The table below gives the mean nearest-neighbour distance and surface energy of 12 films with (0001) faces, as calculated with SevenNet-0 in SevenNet.

```json
[
  {"crystal": "Na(0001)", "crystal structure": "hcp", "film": "6.2 Å", "mean nearest-neighbour distance (Å)": 3.67, "surface energy (J/m²)": 0.085},
  {"crystal": "Cd(0001)", "crystal structure": "hcp", "film": "7.9 Å", "mean nearest-neighbour distance (Å)": 3.04, "surface energy (J/m²)": 0.305},
  {"crystal": "Ag(0001)", "crystal structure": "P6_3/mmc", "film": "11.9 Å", "mean nearest-neighbour distance (Å)": 2.94, "surface energy (J/m²)": 0.724},
  {"crystal": "AlGaO3(0001)", "crystal structure": "R-3", "film": "13.3 Å", "mean nearest-neighbour distance (Å)": 1.88, "surface energy (J/m²)": 0.897},
  {"crystal": "TaGe2(0001)", "crystal structure": "P6_222", "film": "11.2 Å", "mean nearest-neighbour distance (Å)": 2.66, "surface energy (J/m²)": 1.110},
  {"crystal": "Sc3Al(0001)", "crystal structure": "P6_3/mmc", "film": "5.0 Å", "mean nearest-neighbour distance (Å)": 3.05, "surface energy (J/m²)": 1.317},
  {"crystal": "TaSi2(0001)", "crystal structure": "P6_422", "film": "11.0 Å", "mean nearest-neighbour distance (Å)": 2.57, "surface energy (J/m²)": 1.570},
  {"crystal": "Ni(0001)", "crystal structure": "hcp", "film": "8.2 Å", "mean nearest-neighbour distance (Å)": 2.47, "surface energy (J/m²)": 1.687},
  {"crystal": "Zr2Ta3(0001)", "crystal structure": "R-3m", "film": "4.9 Å", "mean nearest-neighbour distance (Å)": 2.69, "surface energy (J/m²)": 1.720},
  {"crystal": "SiO2(0001)", "crystal structure": "P3_121", "film": "9.2 Å", "mean nearest-neighbour distance (Å)": 1.60, "surface energy (J/m²)": 2.205},
  {"crystal": "TiTa2(0001)", "crystal structure": "P-3m1", "film": "5.7 Å", "mean nearest-neighbour distance (Å)": 2.64, "surface energy (J/m²)": 2.613},
  {"crystal": "Si3N4(0001)", "crystal structure": "P6_3/m", "film": "5.9 Å", "mean nearest-neighbour distance (Å)": 1.66, "surface energy (J/m²)": 2.637}
]
```

Crystals with a larger mean nearest-neighbour distance tend, on the whole, to have a lower surface energy. Compare Zr2Ta3(0001) and AlGaO3(0001): the mean nearest-neighbour distance is larger for Zr2Ta3(0001) (2.69 Å against 1.88 Å), whereas the surface energy of Zr2Ta3(0001) is higher (1.720 J/m² against 0.897 J/m²). This does not follow the tendency. TaGe2(0001) and TiTa2(0001) have nearly the same mean nearest-neighbour distance (2.66 Å and 2.64 Å) but clearly different values of surface energy (1.110 J/m² and 2.613 J/m²).